For 11 films that contain boron, the mean nearest-neighbour distance and surface energy were calculated with MACE-MPA-0, using MACE 0.3.16, and the results are collected in the following table.

\begin{tabular}{lrrrr}
\hline
crystal & crystal structure & film & mean nearest-neighbour distance (Å) & surface energy (J/m²) \\
\hline
BN(110) & zinc blende & 9.0 Å & 1.5287 & 2.9 \\
NbBO4(110) & I4\_1/amd & 4.4 Å & 1.5903 & 1.3 \\
ScBN2(11-20) & P3m1 & 4.6 Å & 1.6175 & 0.0 \\
B2PN(11-20) & R3m & 7.3 Å & 1.6370 & 0.7 \\
CrB4(110) & Immm & 7.3 Å & 1.7784 & 2.4 \\
VReB4(11-20) & P-6m2 & 5.7 Å & 1.8499 & 2.8 \\
FeB(001) & Pnma & 3.9 Å & 1.8844 & 2.8 \\
V3B4(100) & Immm & 4.4 Å & 1.9213 & 3.6 \\
MnB(001) & Pnma & 8.2 Å & 1.9258 & 3.0 \\
VMnB2(010) & Amm2 & 4.5 Å & 1.9473 & 3.2 \\
Mo3B2(100) & P4/mbm & 12.0 Å & 2.1280 & 3.1 \\
\hline
\end{tabular}

If the crystals are compared pairwise, the one with the higher surface energy mostly also has the larger mean nearest-neighbour distance. If BN(110) is compared with B2PN(11-20), the tendency is seen to be reversed. The surface energy of BN(110) (2.9 J/m²) is higher than that of B2PN(11-20) (0.7 J/m²), whereas its mean nearest-neighbour distance (1.5287 Å) is smaller than that of B2PN(11-20) (1.6370 Å). The largest mean nearest-neighbour distance in the table is found for Mo3B2(100), at 2.1280 Å, and the smallest mean nearest-neighbour distance for BN(110), at 1.5287 Å.